# Results on elastic constant C44 and bulk modulus for crystals of three elements

The following table gives calculated values for 17 crystals of three elements. The elastic constant C44 and bulk modulus were computed with MACE-MPA-0, and all runs were performed with MACE.

```
crystal                     C44 (GPa)  bulk modulus (GPa)
ZrWC2 (P-6m2)                   154.4                 301
B2PN (R3m)                      125.6                 218
GaFe2Pt (F-43m)                  95.7                 192
HfWN2 (P-6m2)                    81.6                 190
Hf5WN6 (P4/mmm)                  75.6                 302
V6FeGe (Pm-3)                    72.9                 159
TiNiSi (P4/nmm)                  71.0                 161
ZrWC2 (P3m1)                     60.4                 192
SrZnO2 (P4/mmm)                  57.4                 107
Al10CoMo (R-3)                   49.0                 119
CaMgS2 (R-3m)                    44.3                  66
Zn2PbS3 (P-3m1)                  32.1                  71
In7As6P (R3m)                    18.6                  55
InAsO3 (R3m)                     15.7                  78
ZnCd2S3 (P3m1)                   14.6                  54
CsHgCl3 (cubic perovskite)       11.0                  30
Bi2SeO2 (I4/mmm)                  4.0                  88
```

The highest elastic constant C44 in the table belongs to ZrWC2 (P-6m2) (154.4 GPa), the lowest to Bi2SeO2 (4.0 GPa). A higher bulk modulus is, for the most part, accompanied by a higher elastic constant C44. This does not hold for Bi2SeO2 and In7As6P. The bulk modulus is 88 GPa for Bi2SeO2 and 55 GPa for In7As6P, while the elastic constant C44 is 4.0 GPa and 18.6 GPa, so the elastic constant C44 of Bi2SeO2 is lower. Although the bulk modulus of ZrWC2 (P-6m2) (301 GPa) is close to that of Hf5WN6 (302 GPa), their elastic constants C44 differ markedly, at 154.4 GPa and 75.6 GPa. For the 4 entries that contain tungsten, the mean elastic constant C44 amounts to 93.0 GPa, as against 47.1 GPa for the remainder.